## Calculated density and lattice parameter a of crystals of space group P4/mmm that contain sulfur

For 11 crystals of space group P4/mmm that contain sulfur, the density and lattice parameter a were determined by calculation. The method was SCAN and the code was VASP.

| crystal | density (g/cm³) | a (Å) |
|---|---|---|
| NbSF2 | 3.41 | 4.108 |
| KCu4S3 | 4.73 | 3.825 |
| SiH2S | 2.13 | 3.351 |
| Pb2SeS | 7.88 | 4.280 |
| Hg2TeS | 9.61 | 4.095 |
| Pb2TeS | 7.79 | 4.416 |
| Sn2TeS | 5.80 | 4.314 |
| Ga2TeS | 5.77 | 3.939 |
| Al2TeS | 4.16 | 3.930 |
| GaInS2 | 5.13 | 3.858 |
| GeSnTeS | 5.60 | 4.229 |

On the whole, the data show a positive tendency, with a larger lattice parameter a mostly found alongside a higher density. One exception is Hg2TeS relative to Sn2TeS. The density is 9.61 g/cm³ for Hg2TeS and 5.80 g/cm³ for Sn2TeS, but the lattice parameter a of Hg2TeS, 4.095 Å, is smaller than the 4.314 Å of Sn2TeS. Across the table, the lattice parameter a spans from 3.351 Å in SiH2S up to 4.416 Å in Pb2TeS.